Single layers that contain nitrogen compared by band gap, ionisation energy and electron affinity

Listed below are band gap, ionisation energy and electron affinity of 11 single layers that contain nitrogen. Every value was calculated with HSE06@PBE using GPAW. All structures come from an earlier relaxation with PBEsol, a different method.

| crystal | band gap (eV) | ionisation energy (eV) | electron affinity (eV) |
|---|---|---|---|
| AlB3N4 | 5.131 | 6.41 | 1.283 |
| AlBN2 | 4.604 | 6.28 | 1.680 |
| Al3BN4 | 4.152 | 6.22 | 2.072 |
| AlN | 4.084 | 6.22 | 2.141 |
| GaN | 3.565 | 6.20 | 2.631 |
| B3PN2 | 2.964 | 5.06 | 2.097 |
| ZrBrN | 2.850 | 6.89 | 4.039 |
| Al3P2N | 2.712 | 5.23 | 2.522 |
| Ga3P2N | 2.166 | 5.34 | 3.175 |
| ZrIN | 1.710 | 5.53 | 3.816 |
| B3P2N | 1.515 | 4.63 | 3.116 |

The band gap and the electron affinity tend to move in opposite directions: a crystal whose band gap is larger usually has a smaller electron affinity. Against the trend, the electron affinity of ZrBrN (4.039 eV) is larger than that of B3P2N (3.116 eV), even though the band gap of ZrBrN is larger, 2.850 eV against 1.515 eV. Taking the 5 crystals that contain aluminium as one group, their mean band gap is 4.137 eV, against 2.462 eV for the rest. AlB3N4 shows the largest band gap here (5.131 eV), B3P2N the smallest (1.515 eV).